**Table of distance to the site's neighbours, maximum atomic spin moment and maximum gap near the Fermi level for vanadium-doped crystals that contain oxygen**

Calculated values of the distance to the site's neighbours, maximum atomic spin moment and maximum gap near the Fermi level for 19 vanadium-doped crystals that contain oxygen are collected in the table. The calculations used r2SCAN in VASP.

```
crystal     crystal structure                     defect  mean distance to neighbours (Å)  max. spin moment of an atom (μB)  max. gap near the Fermi level (eV)
Na2MoO4                spinel  V-doped, cell of 28 atoms                           1.7198                             0.236                                3.97
WPbO4                   P2_13  V-doped, cell of 24 atoms                           1.7231                             0.349                                3.85
SrWO4                  I4_1/a  V-doped, cell of 24 atoms                           1.7233                             0.222                                3.73
CaWO4                  I4_1/a  V-doped, cell of 24 atoms                           1.7275                             0.203                                3.68
TiSiO4                  F-43m  V-doped, cell of 24 atoms                           1.7557                             0.828                                2.95
Al2SiO5                   P-1  V-doped, cell of 32 atoms                           1.7805                             0.943                                2.67
MgZnMo2O8                  P2  V-doped, cell of 24 atoms                           1.7880                             0.241                                2.38
Ba2ZnWO6                Fm-3m  V-doped, cell of 40 atoms                           1.8995                             0.110                                2.35
NaLiGeTeO6                 R3  V-doped, cell of 40 atoms                           1.9394                             0.960                                2.03
Zr3HfO8                  Pmm2  V-doped, cell of 24 atoms                           1.8552                             0.971                                1.74
ZnSnO3                    R3c  V-doped, cell of 40 atoms                           1.9738                             1.042                                1.73
SrSnO3                    R-3  V-doped, cell of 30 atoms                           1.9843                             0.987                                1.62
WSnO5                      Pm  V-doped, cell of 28 atoms                           2.0123                             0.144                                1.55
TiO2                     Pbcn  V-doped, cell of 24 atoms                           1.9469                             0.964                                1.53
Ba2HfO4                I4/mmm  V-doped, cell of 35 atoms                           1.9779                             0.972                                1.32
BaSi6N8O                 Imm2  V-doped, cell of 32 atoms                           1.8190                             0.956                                1.26
TiGeO4                 I4_1/a  V-doped, cell of 24 atoms                           2.0811                             1.032                                1.00
Cd2GeSn2O8               C2/m  V-doped, cell of 26 atoms                           1.9708                             1.017                                0.86
HfSn3O8                  Pmmm  V-doped, cell of 24 atoms                           1.9703                             1.010                                0.83
```

On the whole, the maximum atomic spin moment is smaller where the maximum gap near the Fermi level is larger. Against this tendency, V-doped Al2SiO5 has a larger maximum gap near the Fermi level than V-doped WSnO5 (2.67 eV against 1.55 eV) and still a larger maximum atomic spin moment (0.943 μB against 0.144 μB). Similar maximum gap near the Fermi level does not mean similar maximum atomic spin moment. For V-doped WSnO5 and V-doped TiO2 the maximum gap near the Fermi level is 1.55 eV and 1.53 eV, the maximum atomic spin moment 0.144 μB and 0.964 μB.